# Density and mean nearest-neighbour distance across crystals that contain nitrogen

The table lists density and mean nearest-neighbour distance for 9 crystals that contain nitrogen, calculated with PBE in VASP 6.6.1. The mean atomic mass column follows directly from each formula and was not calculated.

| crystal | structure | mean atomic mass (u) | density (g/cm³) | mean nearest-neighbour distance (Å) |
|---|---|---|---|---|
| ZrNb3N4 | Pm-3m | 53 | 8.0 | 2.2313 |
| MnSnN2 | C2/m | 50 | 7.0 | 2.2572 |
| AlGa2In2N5 | I-4m2 | 47 | 5.9 | 2.0212 |
| AlInSbN | Pmm2 | 69 | 5.4 | 2.2080 |
| AlGa4N5 | Imm2 | 38 | 5.4 | 1.9414 |
| Ga4PN3 | P3m1 | 44 | 5.3 | 2.0169 |
| Al3GaP2N6 | P3m1 | 25 | 3.6 | 1.8831 |
| Si3GeN4O2 | P1 | 24 | 3.2 | 1.6916 |
| B2PN | Cm | 17 | 2.8 | 1.6197 |

Crystals with a higher mean atomic mass mostly have a larger mean nearest-neighbour distance. AlInSbN departs from this. Its mean atomic mass is higher than that of MnSnN2 (69 u against 50 u), yet its mean nearest-neighbour distance is smaller (2.2080 Å against 2.2572 Å). The mean nearest-neighbour distance ranges from 1.6197 Å for B2PN to 2.2572 Å for MnSnN2.